### Films with (110) faces: minimum direct gap, ionisation energy and mean nearest-neighbour distance

The table below gives the minimum direct gap, ionisation energy and mean nearest-neighbour distance of 15 films with (110) faces. All values come from PBE calculations carried out in GPAW 26.7.0.

```
crystal,crystal structure,film,minimum direct gap (eV),ionisation energy (eV),mean nearest-neighbour distance (Å)
NbBO4(110),I4_1/amd,6.7 Å,2.802,7.8,1.5811
SiO2(110),C222_1,4.4 Å,5.367,8.3,1.6476
Ge2N2O(110),–,"9 Å, N at the surface",1.874,6.8,1.7968
AlN(110),zinc blende,9.3 Å,2.836,5.7,1.8608
HfO2(110),I4_1/amd,5.7 Å,3.815,6.7,1.9731
MgCdO2(110),P4/mmm,4.6 Å,2.011,4.3,2.1620
AlP(110),zinc blende,7.7 Å,1.816,5.8,2.3487
ZnSe(110),zinc blende,6.0 Å,1.915,5.7,2.4299
AlAs(110),zinc blende,6.1 Å,0.591,5.4,2.4677
MgSe(110),zinc blende,6.3 Å,2.740,5.9,2.5370
Li3As(110),Fm-3m,15.2 Å,1.125,3.9,2.5919
Li3Sb(110),Fm-3m,18.5 Å,0.947,3.9,2.7620
NaBr(110),rock salt,4.3 Å,3.930,6.3,2.8060
Na2Se(110),–,"10 Å, Na at the surface",2.093,4.6,2.8919
CsI(110),–,"11 Å, Cs at the surface",3.471,5.2,3.8033
```

For the 5 crystals that contain oxygen, the ionisation energy averages 6.8 eV. The remaining crystals average 5.2 eV. Crystals with a higher ionisation energy mostly have a smaller mean nearest-neighbour distance. Compare NaBr(110) with MgCdO2(110). The ionisation energy of NaBr(110) is higher (6.3 eV against 4.3 eV), while its mean nearest-neighbour distance is larger (2.8060 Å against 2.1620 Å).